Crystals that contain iridium: longitudinal speed of sound, bulk modulus and basal-plane Drude plasma energy

All entries are calculated values: the longitudinal speed of sound, bulk modulus and basal-plane Drude plasma energy of 16 crystals that contain iridium, computed with r2SCAN using the unnamed plane-wave code.

\begin{tabular}{lrrrr}
\hline
crystal & structure & longitudinal speed of sound (km/s) & bulk modulus (GPa) & basal-plane Drude plasma energy (eV) \\
\hline
NbIrRu2 & P4/mmm & 6.12 & 305.5 & 7.28 \\
Al3CuIr & P3m1 & 5.94 & 144.8 & 5.67 \\
NbAl2Ir & P4/mmm & 5.66 & 192.4 & 6.17 \\
Al2CuIr & P4/mmm & 5.59 & 184.6 & 5.12 \\
NiIr3 & P4/mmm & 5.47 & 333.9 & 7.99 \\
TiAlIr & I4mm & 5.43 & 179.3 & 3.04 \\
NbIr & P4/mmm & 5.31 & 274.3 & 7.91 \\
PtRhIr2 & P4mm & 5.26 & 320.6 & 8.25 \\
AlCuIr2 & P3m1 & 5.23 & 236.7 & 5.38 \\
Al2RhIr & P3m1 & 5.18 & 176.3 & 6.98 \\
CuAgIrRu & P4mm & 4.93 & 199.8 & 5.44 \\
CuIr & WC type & 4.86 & 257.9 & 6.87 \\
NbCu2Ir & P4/mmm & 4.71 & 208.4 & 6.24 \\
Pt2RhIr & P3m1 & 4.66 & 291.5 & 7.42 \\
CuIr & P4/mmm & 4.65 & 250.4 & 8.23 \\
Ag2RhIr & P3m1 & 4.42 & 178.8 & 6.26 \\
\hline
\end{tabular}

The highest basal-plane Drude plasma energy in the table belongs to PtRhIr2 (8.25 eV), the lowest basal-plane Drude plasma energy to TiAlIr (3.04 eV). Basal-plane Drude plasma energy and bulk modulus are positively correlated in this set: crystals whose basal-plane Drude plasma energy is higher mostly have a higher bulk modulus. The trend does not hold for Al2RhIr and AlCuIr2. Although the basal-plane Drude plasma energy of Al2RhIr, 6.98 eV, is higher than that of AlCuIr2, 5.38 eV, the bulk modulus of Al2RhIr (176.3 GPa) is lower than that of AlCuIr2 (236.7 GPa). The comparison of CuIr (P4/mmm) with NbIrRu2 also departs from the trend. Although the basal-plane Drude plasma energy of CuIr (P4/mmm) is higher (8.23 eV compared with 7.28 eV), its bulk modulus of 250.4 GPa is lower than the 305.5 GPa found for NbIrRu2.